# Lattice parameter c, elastic constant C11 and basal-plane thermal expansion coefficient at 300 K of crystals of the WC type

We now look at 12 crystals of the WC type. Their lattice parameter c, elastic constant C11 and basal-plane thermal expansion coefficient at 300 K, as given below, come from PET-OMAD-S calculations carried out in UPET 0.3.1.

| crystal | c (Å) | C11 (GPa) | basal-plane thermal expansion coefficient at 300 K (×10⁻⁶/K) |
|---|---|---|---|
| MoC | 2.81 | 560.5 | 4 |
| WC | 2.83 | 652.2 | 4 |
| NbN | 2.86 | 512.3 | 6 |
| NbC | 2.86 | 423.4 | 5 |
| TiS | 3.18 | 240.3 | 9 |
| MoP | 3.20 | 301.5 | 9 |
| WSi | 3.55 | 270.8 | 23 |
| MgPt | 4.16 | 128.4 | 12 |
| CuIr | 4.25 | 439.6 | 8 |
| CuPt | 4.28 | 346.7 | 13 |
| LiIr | 4.36 | 379.4 | 6 |
| LiMg | 4.99 | 43.7 | 24 |

The highest elastic constant C11 in the table belongs to WC (652.2 GPa). The lowest elastic constant C11 belongs to LiMg (43.7 GPa). Crystals with a higher elastic constant C11 mostly have a smaller basal-plane thermal expansion coefficient at 300 K, although this is a tendency rather than a strict rule. Compare CuPt with TiS. Although the elastic constant C11 of CuPt (346.7 GPa) is higher than that of TiS (240.3 GPa), the basal-plane thermal expansion coefficient at 300 K of CuPt (13 ×10⁻⁶/K) is larger than that of TiS (9 ×10⁻⁶/K). WSi and MgPt form a further exception. The elastic constant C11 of WSi is higher (270.8 GPa against 128.4 GPa for MgPt), while the basal-plane thermal expansion coefficient at 300 K of WSi is larger, with 23 ×10⁻⁶/K against 12 ×10⁻⁶/K. Averaged over the 3 crystals that contain carbon, the elastic constant C11 is 545.4 GPa, compared with 295.9 GPa for the remaining crystals.